Data set: maximum zone-centre phonon frequency without LO shift, minimum optical phonon frequency and density of crystals of space group R3

The data set covers 10 crystals of space group R3. Their maximum zone-centre phonon frequency without LO shift, minimum optical phonon frequency and density are computed values, from PET-MAD-S 1.6 calculations run in UPET 0.3.1. Mean atomic masses are included for reference and are derived from the formulae, not from the calculations.

```
crystal	max. phonon at Γ, no LO shift (cm⁻¹)	mean atomic mass (u)	min. optical phonon at Γ (cm⁻¹)	density (g/cm³)
MgCdPb2O6	571	64.7	98.8	8.2
Hf3Ge3N8	836	61.8	65.1	7.7
MgCdSn2O6	638	47.0	121.3	6.5
MgCdGe2O6	706	37.8	137.4	6.0
Li2ZrWO6	889	38.5	156.8	6.0
AlGa5As6	349	68.8	65.3	5.0
LuAl2GaS6	369	49.1	91.2	4.3
LiV2HO6	1238	20.6	-1503.9	3.6
Mg2VBO6	1108	20.6	211.7	3.6
Si7Sn	468	39.4	103.0	3.3
```

There is a broad tendency for a higher maximum zone-centre phonon frequency without LO shift to go with a lower mean atomic mass. Hf3Ge3N8 and Si7Sn go against this tendency. The maximum zone-centre phonon frequency without LO shift of Hf3Ge3N8 is higher (836 cm⁻¹ compared with 468 cm⁻¹), but its mean atomic mass, at 61.8 u, is higher than the 39.4 u of Si7Sn. Splitting the table, the 6 crystals that contain oxygen average 858 cm⁻¹ in maximum zone-centre phonon frequency without LO shift, and the remainder 506 cm⁻¹. Where a phonon frequency in the table is negative, it should be read as an imaginary frequency, and the structure is then not stable as it stands.